# Point defects in crystals that contain molybdenum: change in volume per atom, density of states near the Fermi level and distance to the site's neighbours

The change in volume per atom, density of states near the Fermi level and distance to the site's neighbours tabulated here were calculated for 11 point defects in crystals that contain molybdenum. The calculations used r2SCAN and were run in the unnamed code.

```json
[
  {"crystal": "BaMo6S8", "crystal structure": "R-3", "defect": "8.33% Bi", "change in volume (%)": 3.97, "DOS within 0.4 eV of the Fermi level (states/eV per atom)": 0.31, "mean distance to neighbours (Å)": 2.9520},
  {"crystal": "WMo3N4", "crystal structure": "P3m1", "defect": "12.5% O", "change in volume (%)": 2.53, "DOS within 0.4 eV of the Fermi level (states/eV per atom)": 0.41, "mean distance to neighbours (Å)": 2.4727},
  {"crystal": "CrMoCN", "crystal structure": "P-6m2", "defect": "B-doped, cell of 32 atoms", "change in volume (%)": 0.60, "DOS within 0.4 eV of the Fermi level (states/eV per atom)": 0.40, "mean distance to neighbours (Å)": 2.1416},
  {"crystal": "TaW2Mo2N5", "crystal structure": "P-6m2", "defect": "20% C", "change in volume (%)": 0.32, "DOS within 0.4 eV of the Fermi level (states/eV per atom)": 0.42, "mean distance to neighbours (Å)": 2.1836},
  {"crystal": "NbMoN2", "crystal structure": "Pmm2", "defect": "6.25% C", "change in volume (%)": 0.20, "DOS within 0.4 eV of the Fermi level (states/eV per atom)": 0.35, "mean distance to neighbours (Å)": 2.2067},
  {"crystal": "Mo3Ge", "crystal structure": "Pm-3n", "defect": "4.17% W", "change in volume (%)": 0.06, "DOS within 0.4 eV of the Fermi level (states/eV per atom)": 0.48, "mean distance to neighbours (Å)": 2.8673},
  {"crystal": "TaMo3N4", "crystal structure": "C2/m", "defect": "8.33% W", "change in volume (%)": 0.05, "DOS within 0.4 eV of the Fermi level (states/eV per atom)": 0.40, "mean distance to neighbours (Å)": 2.1873},
  {"crystal": "PtMo3", "crystal structure": "Pm-3n", "defect": "Pd-doped, cell of 32 atoms", "change in volume (%)": -0.10, "DOS within 0.4 eV of the Fermi level (states/eV per atom)": 0.97, "mean distance to neighbours (Å)": 2.7800},
  {"crystal": "ZrMo2", "crystal structure": "I4_1/amd", "defect": "Nb-doped, −0.8% biaxial strain in the (001) plane, cell of 24 atoms", "change in volume (%)": -0.53, "DOS within 0.4 eV of the Fermi level (states/eV per atom)": 0.56, "mean distance to neighbours (Å)": 3.1508},
  {"crystal": "Ru3Mo", "crystal structure": "P6_3/mmc", "defect": "16.7% V", "change in volume (%)": -0.61, "DOS within 0.4 eV of the Fermi level (states/eV per atom)": 1.00, "mean distance to neighbours (Å)": 2.6843},
  {"crystal": "W3Mo", "crystal structure": "Cmmm", "defect": "25% Cr", "change in volume (%)": -1.46, "DOS within 0.4 eV of the Fermi level (states/eV per atom)": 0.46, "mean distance to neighbours (Å)": 2.7111}
]
```

Of the crystals listed, Ru3Mo with 16.7% V has the highest density of states near the Fermi level, at 1.00 states/eV per atom, and BaMo6S8 with 8.33% Bi the lowest density of states near the Fermi level, at 0.31 states/eV per atom. Crystals with a larger change in volume per atom tend, on the whole, to have a lower density of states near the Fermi level. An exception is WMo3N4 with 12.5% O compared with NbMoN2 with 6.25% C: although the change in volume per atom of WMo3N4 with 12.5% O is larger (2.53 % against 0.20 %), its density of states near the Fermi level is higher (0.41 states/eV per atom against 0.35 states/eV per atom). Splitting the table, the 5 entries that contain nitrogen average 0.40 states/eV per atom in density of states near the Fermi level, compared with 0.63 states/eV per atom for the others.